### Computed values for crystals that contain sulfur: maximum atomic spin moments

Calculated with PBE in GPAW, the maximum atomic spin moments of 9 crystals that contain sulfur are set out below. The structures used had previously been relaxed with PBEsol. Unlike the other values, the mean atomic mass is fixed by the formula and was not calculated.

| crystal | max. spin moment of an atom (μB) | mean atomic mass (u) |
|---|---|---|
| FePb3S4 (Cmmm) | 3.23 | 100.71 |
| ZnCr4FeS8 (F-43m) | 2.97 | 41.83 |
| MnS2 (Fd-3m) | 2.75 | 39.69 |
| KFeS2 (C2/c) | 2.50 | 39.77 |
| CoCu2GeS4 (I-42m) | 1.82 | 48.36 |
| MnS2 (Pnnm) | 1.09 | 39.69 |
| CoS2 (Pa-3) | 0.76 | 41.02 |
| Co3Ge2S2 (R-3m) | 0.19 | 55.17 |
| AlMo4S8 (F-43m) | 0.16 | 51.33 |

No clear pattern links the mean atomic mass to the maximum atomic spin moment in these data. Of the crystals listed, 3 contain iron. Their mean maximum atomic spin moment is 2.90 μB, compared with 1.13 μB for the others.